Using UPET 0.3.1 with PET-OMat-S, we calculated the mean nearest-neighbour distance, formation energy and bulk modulus of 10 crystals of space group Pmm2. The results are tabulated here.

\begin{tabular}{lrrr}
\hline
crystal & mean nearest-neighbour distance (Å) & formation energy (eV/atom) & bulk modulus (GPa) \\
\hline
CuRu3 & 2.613 & 0.23 & 253.90 \\
AlGaIn2Sb4 & 2.753 & -0.11 & 40.93 \\
Fe2CoPt2Ru3 & 2.603 & 0.05 & 148.79 \\
PtIr2RuSi8 & 2.455 & -0.46 & 174.71 \\
TiNbAl2Rh4 & 2.601 & -0.65 & 175.42 \\
TaMoCN & 2.213 & -0.69 & 344.10 \\
AlIn5As6 & 2.611 & -0.27 & 50.64 \\
TiTa2NbN4 & 2.212 & -1.30 & 310.28 \\
TaNbPtRu5 & 2.746 & -0.28 & 255.77 \\
MnFeNiPt & 2.577 & -0.15 & 134.51 \\
\hline
\end{tabular}

We find the lowest formation energy for TiTa2NbN4, -1.30 eV/atom, and the highest for CuRu3, 0.23 eV/atom. Where the mean nearest-neighbour distance is larger, the formation energy is usually higher too.

This does not hold for TaNbPtRu5 and Fe2CoPt2Ru3: TaNbPtRu5 has the larger mean nearest-neighbour distance (2.746 Å against 2.603 Å), but its formation energy is lower (-0.28 eV/atom against 0.05 eV/atom). An additional deviation involves AlGaIn2Sb4 and CuRu3. Despite a larger mean nearest-neighbour distance of 2.753 Å against 2.613 Å for CuRu3, AlGaIn2Sb4 has a formation energy of -0.11 eV/atom, which is lower than the value of 0.23 eV/atom for CuRu3. For Fe2CoPt2Ru3 and TiNbAl2Rh4, the mean nearest-neighbour distances almost coincide at 2.603 Å and 2.601 Å, while the formation energies are 0.05 eV/atom and -0.65 eV/atom.